Unnamed-code calculations at the PBE+D3(BJ) level gave the elastic constant C44 and elastic constant C12 of 18 crystals of space group P-6m2 shown in the table.

```
crystal,C44 (GPa),C12 (GPa)
GaTlTeSe,8,18.4
GaInTeSe,9,19.6
GaInS2,9,26.1
WMoTe2Se2,27,32.0
WMoSe4,23,39.0
TiTaSe4,20,47.9
TaNbW2Se4S4,15,48.8
TaMoSe2S2,14,50.0
WTeS,27,51.5
WMoS4,21,54.1
ScNbTe4,12,55.7
NbWMo2S8,17,58.5
TaMoTe2Se2,24,64.4
TaTeS,16,64.9
ReTeS,26,68.3
ScNbSe4,5,77.8
Al4B4AsP3N4,9,159.6
AlBPN,9,163.3
```

Of all crystals in the table, AlBPN has the highest elastic constant C12, at 163.3 GPa. GaTlTeSe has the lowest, at 18.4 GPa. A clear trend of the elastic constant C12 with the elastic constant C44 is not found for these crystals. Separating the 3 crystals that contain gallium from the others gives mean elastic constants C12 of 21.4 GPa and 69.1 GPa, respectively.